We look at 9 films that contain bismuth in this table. The surface energy and work function were calculated with PBEsol, using GPAW.

```json
[
  {"crystal": "GeBiTe2(110)", "crystal structure": "P2/m", "film": "6.2 Å", "surface energy (J/m²)": 0.2, "work function (eV)": 4.3},
  {"crystal": "AlGa4Bi5(100)", "crystal structure": "Imm2", "film": "6.7 Å", "surface energy (J/m²)": 0.4, "work function (eV)": 4.4},
  {"crystal": "BiSb(001)", "crystal structure": "P2/c", "film": "6.4 Å", "surface energy (J/m²)": 0.3, "work function (eV)": 3.8},
  {"crystal": "MgCuBi(110)", "crystal structure": "half-Heusler", "film": "4.5 Å", "surface energy (J/m²)": 0.7, "work function (eV)": 3.7},
  {"crystal": "InBi(100)", "crystal structure": "P4/nmm", "film": "9.8 Å", "surface energy (J/m²)": 0.5, "work function (eV)": 4.1},
  {"crystal": "IrBi2(010)", "crystal structure": "P2_1/c", "film": "3.4 Å", "surface energy (J/m²)": 0.9, "work function (eV)": 4.4},
  {"crystal": "PdPtBiSb(11-20)", "crystal structure": "P3m1", "film": "8.4 Å", "surface energy (J/m²)": 0.8, "work function (eV)": 4.4},
  {"crystal": "In2Ni3Bi2(001)", "crystal structure": "C2/m", "film": "5.1 Å", "surface energy (J/m²)": 0.5, "work function (eV)": 4.2},
  {"crystal": "NbBiTe4(110)", "crystal structure": "Imma", "film": "8.5 Å", "surface energy (J/m²)": 0.3, "work function (eV)": 5.0}
]
```

The work function spans a range from 3.7 eV for MgCuBi(110) to 5.0 eV for NbBiTe4(110). Knowing the surface energy of a crystal in this table does not tell you much about its work function.